With PBEsol in GPAW, the density and lattice parameter a were calculated for 10 crystals of space group P6/mmm that contain gold. The results are listed in the table.

```
crystal   density (g/cm³)  a (Å)
NaAu5                13.7  5.561
LiAu2                12.8  4.679
RbAu5                13.7  5.786
SrAu5                14.1  5.609
BaGaAu4              12.0  4.671
AuC6                  5.2  4.256
In2Ni3Au             10.2  5.120
KAu5                 13.4  5.699
BaAu2                10.7  4.829
LaAu2                12.7  4.753
```

Of all entries, the lattice parameter a of RbAu5 is largest (5.786 Å). That of AuC6 is smallest (4.256 Å). Crystals with a larger lattice parameter a mostly have a higher density as well. This is a tendency, not a strict rule. In2Ni3Au is an exception. Its lattice parameter a is larger than that of LiAu2 (5.120 Å against 4.679 Å). Yet its density, 10.2 g/cm³, is lower than that of LiAu2, 12.8 g/cm³. A steady rise in lattice parameter a is seen down the group: NaAu5 5.561 Å, KAu5 5.699 Å, RbAu5 5.786 Å. Only one element is changed.